Calculated volume per atom, band gap and effective hole mass for crystals of three elements

The table lists volume per atom, band gap and effective hole mass for 8 crystals of three elements. All values were calculated with LDA in CP2K.

| crystal | structure | volume per atom (Å³) | band gap (eV) | hole mass (mₑ) |
|---|---|---|---|---|
| MgCd3Se4 | P-43m | 27.14 | 0.8 | 0.205 |
| LaYS3 | P3m1 | 23.52 | 1.9 | 0.372 |
| Zn3Se2S | Imm2 | 20.73 | 1.4 | 0.247 |
| Y2InN3 | I4/mmm | 13.48 | 0.6 | 0.373 |
| Mg4Cd3O7 | Imm2 | 13.35 | 1.1 | 1.316 |
| GaInN2 | Pmc2_1 | 13.12 | 0.6 | 0.208 |
| CuAsF4 | R-3m | 11.51 | 0.6 | 3.953 |
| Al3GaO6 | Cm | 9.40 | 3.8 | 3.872 |

CuAsF4 has the largest effective hole mass, at 3.953 mₑ. MgCd3Se4 has the smallest, at 0.205 mₑ. Volume per atom and effective hole mass tend to move in opposite directions. Where the volume per atom is larger, the effective hole mass is usually smaller. The tendency does not hold for LaYS3 and GaInN2. The volume per atom is 23.52 Å³ for LaYS3 and 13.12 Å³ for GaInN2. The effective hole mass is 0.372 mₑ for LaYS3 and 0.208 mₑ for GaInN2, so larger for LaYS3.